Calculated values of the effective hole mass, minimum direct gap, volume per atom and formation energy for 9 crystals that contain lead are summarized below. The calculations used PBEsol as implemented in VASP.

| crystal | structure | hole mass (mₑ) | minimum direct gap (eV) | volume per atom (Å³) | formation energy (eV/atom) |
|---|---|---|---|---|---|
| ZrTi2Pb3O9 | Cmm2 | 0.509 | 2.57 | 13.2 | −2.47 |
| SnPbOF2 | Pmmn | 1.981 | 2.13 | 17.7 | −1.89 |
| WPbO4 | I4_1/a | 1.395 | 3.19 | 14.8 | −1.95 |
| Ge4PbTe2Se3 | R3m | 0.120 | 0.31 | 24.7 | −0.22 |
| CdPb4Se5 | I-4m2 | 0.567 | 0.64 | 36.5 | −0.32 |
| SrTiSnPbO6 | P4/mmm | 1.211 | 2.35 | 12.7 | −2.35 |
| ZrPbSeO2 | P4/mmm | 0.170 | 1.01 | 18.6 | −1.90 |
| Si2SnPbO8 | Imm2 | 1.479 | 1.22 | 10.5 | −1.91 |
| Zr2SnPb3O9 | P4mm | 0.778 | 2.56 | 14.2 | −2.21 |

In general, the formation energy is higher where the volume per atom is larger, with some exceptions. ZrTi2Pb3O9 runs against this trend. Its volume per atom is larger than that of Si2SnPbO8 (13.2 Å³ against 10.5 Å³), yet its formation energy is lower (−2.47 eV/atom against −1.91 eV/atom). The calculations say nothing about whether all of these crystals can be made, and several of them exist so far only on paper.